### Crystals of space group P4mm: volume per atom, minimum optical phonon frequency and density of states near the Fermi level

Table contents: volume per atom, minimum optical phonon frequency and density of states near the Fermi level of 8 crystals of space group P4mm, from PBEsol calculations performed with the unnamed code. Unlike the other columns, the mean atomic mass follows from the chemical formula rather than from calculation.

<table>
<tr><th>crystal</th><th>volume per atom (Å³)</th><th>min. optical phonon at Γ (cm⁻¹)</th><th>mean atomic mass (u)</th><th>DOS within 0.2 eV of the Fermi level (states/eV per atom)</th></tr>
<tr><td>ZrTaNbRu3</td><td>15.980</td><td>72</td><td>111</td><td>0.9</td></tr>
<tr><td>HfTaNbRu3</td><td>15.836</td><td>72</td><td>126</td><td>0.8</td></tr>
<tr><td>NbAlRhW</td><td>15.285</td><td>96</td><td>102</td><td>0.8</td></tr>
<tr><td>TiTaNbRu3</td><td>15.059</td><td>82</td><td>104</td><td>0.8</td></tr>
<tr><td>TiAlRhIr</td><td>14.020</td><td>125</td><td>92</td><td>0.8</td></tr>
<tr><td>TaAlCoIr</td><td>13.519</td><td>122</td><td>115</td><td>0.6</td></tr>
<tr><td>Hf2Nb2CN3</td><td>11.130</td><td>113</td><td>75</td><td>0.3</td></tr>
<tr><td>Nb2Cr2CN</td><td>11.104</td><td>151</td><td>53</td><td>0.4</td></tr>
</table>

For Hf2Nb2CN3 and Nb2Cr2CN, volume per atom agrees closely (11.130 Å³ against 11.104 Å³), but minimum optical phonon frequency does not (113 cm⁻¹ against 151 cm⁻¹). The data show a general trend of minimum optical phonon frequency falling with increasing volume per atom. Compared with Hf2Nb2CN3, TiAlRhIr has a larger volume per atom (14.020 Å³ against 11.130 Å³), while its minimum optical phonon frequency is higher (125 cm⁻¹ against 113 cm⁻¹).